**Table of elastic constant C12, elastic constant C33, density and volume per atom for crystals that contain calcium**

This table holds calculated elastic constant C12, elastic constant C33, density and volume per atom for 13 crystals that contain calcium. I ran the calculations in LAMMPS at the rigid-ion Morse level.

| crystal | structure | C12 (GPa) | C33 (GPa) | density (g/cm³) | volume per atom (Å³) |
|---|---|---|---|---|---|
| Ca2MgO3 | P-3m1 | 96.63 | 222.98 | 3.449 | 12.24 |
| SrCa3O4 | R-3m | 60.34 | 163.15 | 3.925 | 14.38 |
| Ca4ZnO5 | I4/m | 78.32 | 263.21 | 3.971 | 12.78 |
| SrCaO2 | P-3m1 | 65.84 | 231.97 | 4.321 | 15.34 |
| SrCaZr2O6 | P4/mmm | 68.58 | 415.47 | 4.748 | 14.20 |
| CaZrAl2O6 | P4/mmm | 192.83 | 358.06 | 4.756 | 9.82 |
| CaZn5O6 | P-4m2 | 79.24 | 152.65 | 5.093 | 12.58 |
| CaZn5O6 | R3 | 126.63 | 149.07 | 5.161 | 12.41 |
| BaCaZr2O6 | P4/mmm | 77.35 | 400.61 | 5.259 | 14.39 |
| Ba2CaTi3O9 | P-3m1 | 105.68 | 331.77 | 5.393 | 12.37 |
| CaZn2O3 | I4/mmm | 94.30 | 278.21 | 5.520 | 10.97 |
| Ba4CaO5 | I4/m | 38.29 | 143.64 | 5.766 | 19.28 |
| BaCaGe2O6 | P4/mmm | 171.20 | 261.21 | 6.167 | 11.27 |

In this table the highest elastic constant C12 belongs to CaZrAl2O6, with 192.83 GPa, and the lowest elastic constant C12 to Ba4CaO5, with 38.29 GPa. As a rule, the volume per atom falls as the elastic constant C12 rises in this table, though not in every case. I note CaZn5O6 (R3) and CaZn2O3 as one departure from the rule. The elastic constant C12 of CaZn5O6 (R3) (126.63 GPa) is higher than that of CaZn2O3 (94.30 GPa), and still its volume per atom, 12.41 Å³, is larger than 10.97 Å³. A mean elastic constant C12 of 64.92 GPa is found for the 3 crystals that contain strontium, against 106.05 GPa for the remaining ones.